**Formation energy, shear modulus and elastic constant C44 of crystals that contain oxygen**

We list 6 crystals that contain oxygen in the table below. Each row shows the formation energy, shear modulus and elastic constant C44 of one crystal. These values were computed with PBE in VASP.

| crystal | formation energy (eV/atom) | shear modulus (GPa) | C44 (GPa) |
|---|---|---|---|
| SrCaGe2O6 (P4/mmm) | -2.1736 | 115 | 132.3 |
| TiRuO4 (P-42_1m) | -1.9953 | 96 | 112.3 |
| NaLaTi2O6 (Fm-3m) | -3.0232 | 101 | 94.2 |
| CaHfO3 (cubic perovskite) | -3.2636 | 94 | 70.2 |
| MgTiB2O6 (R-3) | -2.6927 | 84 | 62.8 |
| ZrO2 (P4_2/nmc) | -3.4228 | 51 | 12.0 |

The highest formation energy belongs to TiRuO4. The lowest formation energy belongs to ZrO2. The table shows a tendency. The elastic constant C44 mostly grows with the formation energy. Compare TiRuO4 with SrCaGe2O6. The formation energy is higher for TiRuO4 (-1.9953 eV/atom against -2.1736 eV/atom). The elastic constant C44 is lower for TiRuO4 (112.3 GPa against 132.3 GPa). This runs against the tendency.